Table of distance to the site's neighbours and change in volume per atom for point defects in crystals that contain barium

We consider 8 point defects in crystals that contain barium. Their distance to the site's neighbours and change in volume per atom were calculated with the unnamed code at the PBEsol level and are listed below.

\begin{tabular}{lrrrr}
\hline
crystal & crystal structure & defect & mean distance to neighbours (Å) & change in volume (\%) \\
\hline
BaMoO4 & I4\_1/a & Na-doped, cell of 24 atoms & 2.69 & -2.7 \\
BaTiO3 & Amm2 & Ce-doped, cell of 30 atoms & 2.72 & -2.5 \\
Ba3SrRu4O12 & Pm & Na-doped, cell of 40 atoms & 2.79 & -1.5 \\
BaB6 & Pm-3m & La-doped, cell of 56 atoms & 3.09 & -1.1 \\
BaSn3S4 & Pm & Al-doped, cell of 32 atoms & 2.31 & -1.0 \\
BaPtSi3 & I4mm & Pd-doped, cell of 25 atoms & 2.48 & 0.1 \\
Ba2NbGaO6 & P4/mmm & N-doped, cell of 40 atoms & 1.98 & 0.3 \\
Ba2CuO3 & Immm & F-doped, cell of 30 atoms & 2.30 & 1.5 \\
\hline
\end{tabular}

A tendency can be seen in the table: a larger distance to the site's neighbours mostly comes with a smaller change in volume per atom. La-doped BaB6 and Na-doped BaMoO4 form an exception: with distance to the site's neighbours values of 3.09 Å and 2.69 Å, the change in volume per atom of La-doped BaB6 (-1.1 %) is larger than that of Na-doped BaMoO4 (-2.7 %). With distance to the site's neighbours values of 2.31 Å and 2.30 Å, Al-doped BaSn3S4 and F-doped Ba2CuO3 are close in this respect. Their changes in volume per atom, -1.0 % and 1.5 %, are not. Of the crystals listed, F-doped Ba2CuO3 has the largest change in volume per atom, 1.5 %, and Na-doped BaMoO4 the smallest, -2.7 %.